**Crystals that contain oxygen: calculated elastic constant C33, elastic constant C13, Poisson's ratio and volume per atom**

In what follows, 11 crystals that contain oxygen are compared by their elastic constant C33, elastic constant C13, Poisson's ratio and volume per atom, all calculated with PET-OMat-S in UPET.

```
crystal             C33 (GPa)  C13 (GPa)  Poisson's ratio  volume per atom (Å³)
AlGaIn2O6 (P-6m2)         274     121.13            0.300                11.633
ZnSiO3 (R3c)              371     108.19            0.254                 8.692
Y2O3 (P-3m1)              163      98.13            0.369                13.747
LaZrTaO6 (P312)           144      87.31            0.321                14.655
Ba2TaSbO6 (P4/mmm)        173      65.93            0.281                15.567
PbAs2O6 (P-31m)           147      56.64            0.291                13.261
Li4Cr3NiO8 (R-3m)         183      55.50            0.296                 9.052
LiLaSb2O7 (I-4m2)          74      45.86            0.228                14.159
ScBBi2O6 (R3)              61      33.94            0.309                14.440
SnO2 (R32)                 80      24.62            0.339                26.621
KV2SbO8 (R-3)              71      −5.43            0.040                16.820
```

Between KV2SbO8 and Y2O3 lies the full spread in Poisson's ratio, from 0.040 to 0.369. In this table the elastic constant C13 and the Poisson's ratio show no clear relation. Among the 3 crystals that contain antimony, the mean Poisson's ratio is 0.183, compared with 0.310 for the remaining ones.